Computed maximum zone-centre phonon frequency without LO shift, bulk modulus and Young's modulus of crystals of four elements

We calculated the maximum zone-centre phonon frequency without LO shift, bulk modulus and Young's modulus of 10 crystals of four elements with PET-MAD-S 1.6, using UPET, and the results are collected in the table.

```
crystal            max. phonon at Γ, no LO shift (cm⁻¹)  bulk modulus (GPa)  Young's modulus (GPa)
Ti2Nb2CN3 (Cmmm)                                  726.0              278.84                 354.46
Y2PdPtBi2 (R3m)                                   178.6               91.12                  98.32
CsKCa2Sb2 (Pmmm)                                  180.1               20.35                  25.38
HfNb2Mo3N6 (P3m1)                                 552.2              295.26                 459.16
HfTi2Nb2N5 (R-3m)                                 569.0              241.70                 316.98
Si5GeSnC5 (Pm)                                    810.2              168.00                 300.10
NbW3CN3 (P3m1)                                    651.3              297.01                 359.89
TiWCN (Pmm2)                                      679.3              280.94                 526.60
SrLi4TeC (R3m)                                    513.3               32.55                  51.25
CaAlGaSe4 (I-4)                                   363.3               27.89                  32.17
```

The highest bulk modulus in the table belongs to NbW3CN3, at 297.01 GPa, and the lowest to CsKCa2Sb2, at 20.35 GPa. If we compare the Young's modulus with the bulk modulus, we find that the two rise together for the most part. One exception is TiWCN compared with NbW3CN3. Although the Young's modulus of TiWCN is higher, at 526.60 GPa against 359.89 GPa, its bulk modulus of 280.94 GPa is lower than the 297.01 GPa of NbW3CN3. If we separate out the 5 crystals that contain nitrogen, their mean bulk modulus is 278.75 GPa, against 67.98 GPa for the rest.